# Calculated minimum optical phonon frequency and shear modulus of crystals of space group C2/c

Calculations with PET-OMat-S in UPET 0.3.1 gave minimum optical phonon frequency and shear modulus for 7 crystals of space group C2/c. The results are listed below. The column for mean atomic mass is not a result of the calculations. It is taken from the formula.

| crystal | min. optical phonon at Γ (cm⁻¹) | shear modulus (GPa) | mean atomic mass (u) |
|---|---|---|---|
| In2PtBi2 | 36.22 | 15.88 | 168.54 |
| Ba2MnO3 | 49.51 | 30.35 | 62.93 |
| BiO2 | 50.54 | 33.74 | 80.33 |
| SrCoGe2O6 | 72.30 | 44.93 | 38.78 |
| ZnNiSi2O6 | 93.43 | 55.78 | 27.62 |
| Pd3Ir | 99.28 | 70.75 | 127.87 |
| HfSiGe | 102.43 | 83.67 | 93.07 |

The order by shear modulus and the order by minimum optical phonon frequency are identical.